**Minimum direct gaps computed for crystals of three elements**

This table contains calculated values of minimum direct gaps for 13 crystals of three elements. The calculations used LDA and were carried out in CP2K. Structural relaxation was performed separately, with r2SCAN+D3(BJ). The mean atomic mass follows from the chemical formula and is therefore not an output of the calculations.

```
crystal,structure,mean atomic mass (u),minimum direct gap (eV)
ScHO2,R-3m,19.5,4.3
GaInS2,P6_3mc,62.2,0.8
AlIn3Se4,P1,85.9,1.3
Sn3Se5S,Cm,87.0,0.6
PHF2,P2_12_12_1,17.5,3.0
H8SeC9,P2_1/c,10.8,2.5
ScHO2,Pnma,19.5,4.6
MoSeS,Pnma,69.0,1.4
Ge2H2O3,R-3,27.9,4.6
Mo5Te2Se8,Cm,91.1,1.3
B2AsN,Amm2,27.6,0.8
Bi5SbTe9,Cm,154.3,0.3
Ga5InSe6,Cm,78.1,0.5
```

The mean atomic mass is almost equal for Ge2H2O3 (27.9 u) and B2AsN (27.6 u). The minimum direct gap, however, differs clearly: 4.6 eV against 0.8 eV. Crystals with a higher mean atomic mass mostly have a smaller minimum direct gap. The tendency does not hold for Ge2H2O3 compared with H8SeC9. Although the mean atomic mass of Ge2H2O3 is higher (27.9 u against 10.8 u), its minimum direct gap, 4.6 eV, is larger than the 2.5 eV of H8SeC9. MoSeS and B2AsN also run counter to the tendency. Of the two, MoSeS has the higher mean atomic mass (69.0 u versus 27.6 u), while its minimum direct gap is larger (1.4 eV versus 0.8 eV). For the subset of 3 crystals that contain oxygen, the average minimum direct gap is 4.5 eV. The complementary subset averages 1.2 eV.